I calculated the mean nearest-neighbour distance and work function of 8 films with (0001) faces with PW91, using SIESTA, and the table lists the results.

| crystal | crystal structure | film | mean nearest-neighbour distance (Å) | work function (eV) |
|---|---|---|---|---|
| NiPdRe6(0001) | – | 9 Å, Pd at the surface | 2.6096 | 5.1 |
| Pd(0001) | hcp | 6.8 Å | 2.7677 | 5.3 |
| CoNiRe6(0001) | – | 9 Å, Co at the surface | 2.5958 | 4.9 |
| Te(0001) | P3_221 | 10.0 Å | 2.8670 | 4.5 |
| Ag(0001) | hcp | 4.8 Å | 2.9465 | 4.5 |
| Al3Ni2(0001) | P-3m1 | 4.9 Å | 2.4714 | 4.2 |
| GaCu3(0001) | P6_3/mmc | 8.5 Å | 2.6013 | 4.6 |
| NiRe3(0001) | – | 9 Å, Ni at the surface | 2.5964 | 5.0 |

The mean nearest-neighbour distance does not follow the work function in any clear way here.